## Effective electron mass and transverse speed of sound of crystals that contain cadmium, a worked exercise

Consider the following 12 crystals that contain cadmium. Their effective electron mass and transverse speed of sound were calculated using the unnamed code at the r2SCAN level, and the results are given in the table.

```
crystal	structure	electron mass (mₑ)	transverse speed of sound (km/s)
ZnCd3Te2Se2	Fmm2	0.095	1.739
MgCd5Se3S3	P3m1	0.144	1.858
ZnCd3SeS3	Amm2	0.144	1.997
BeCd5Se3S3	P3m1	0.146	1.830
MgCd3Se2S2	P3m1	0.151	1.899
CdS	P6_3mc	0.154	1.897
Ca2CdHgS4	P3m1	0.176	1.483
CdSnO3	R32	0.192	2.733
MgIn4CdO8	F-43m	0.235	2.919
Mg2ZnCdO4	P4/mmm	0.242	3.888
MgZnCdO3	P3m1	0.267	2.307
Mg4ZnCdO6	Pm	0.315	4.327
```

As a general tendency, where the transverse speed of sound is higher, the effective electron mass is larger too. This does not hold for every pair. Although the transverse speed of sound of ZnCd3SeS3 (1.997 km/s) is higher than that of Ca2CdHgS4 (1.483 km/s), the effective electron mass of ZnCd3SeS3 is smaller: 0.144 mₑ against 0.176 mₑ.